Calculations with HSE06 in VASP 6.6.1 gave the band gaps of 6 crystals of space group P-4m2. The table shows the results. The geometries come from an earlier relaxation with r2SCAN. The formula alone gives the mean atomic mass. No calculation is needed for it.

\begin{tabular}{lrr}
\hline
crystal & band gap (eV) & mean atomic mass (u) \\
\hline
AlAgSe2 & 1.8 & 73.2 \\
Ti2CuSb3 & 0.0 & 87.4 \\
InAgSe2 & 0.7 & 95.2 \\
ZnPbS2 & 1.3 & 84.2 \\
GaAgSe2 & 0.9 & 83.9 \\
Hf3SnO8 & 4.1 & 65.2 \\
\hline
\end{tabular}

The mean atomic mass tends to fall as the band gap rises. When the band gap is larger, the mean atomic mass is mostly lower. InAgSe2 and Ti2CuSb3 go against this trend. InAgSe2 has the larger band gap of the two, 0.7 eV against 0.0 eV. Yet its mean atomic mass is higher: 95.2 u against 87.4 u. Of all crystals here, Hf3SnO8 has the largest band gap, with 4.1 eV. At the other end is Ti2CuSb3, with 0.0 eV. The series AlAgSe2 1.8 eV, GaAgSe2 0.9 eV, InAgSe2 0.7 eV changes one element down a group. Its band gap goes down at each step.